### Table of ionisation energy and minimum direct gap for single layers

The table below lists the ionisation energy and minimum direct gap of 15 single layers. I calculated all values with LDA in GPAW. All structures come from an earlier relaxation with r2SCAN.

| crystal | ionisation energy (eV) | minimum direct gap (eV) |
|---|---|---|
| CdMoSO6 | 8.917 | 2.78 |
| HfSnS4 | 6.752 | 0.82 |
| ZrSeS | 6.159 | 0.78 |
| ZrHfSn2S8 | 6.802 | 1.45 |
| SnSeS | 6.395 | 1.04 |
| Ge3Sb2O9 | 6.624 | 4.09 |
| ZrHfSn2Se8 | 6.080 | 0.94 |
| Al3Se2S | 6.062 | 1.90 |
| CdI2 | 6.427 | 2.71 |
| HfTiS4 | 6.293 | 0.41 |
| BiAs5Te7Se2 | 5.263 | 0.61 |
| VReTe4 | 4.941 | 0.73 |
| CdCl2 | 8.196 | 3.88 |
| VReS4 | 5.798 | 1.31 |
| CdBr2 | 7.396 | 3.27 |

A higher ionisation energy usually goes with a larger minimum direct gap here. HfSnS4 and Al3Se2S go against this: with 6.752 eV against 6.062 eV, HfSnS4 has the higher ionisation energy, while its minimum direct gap (0.82 eV) is smaller than that of Al3Se2S (1.90 eV). The largest minimum direct gap in the table belongs to Ge3Sb2O9, at 4.09 eV, and the smallest to HfTiS4, at 0.41 eV.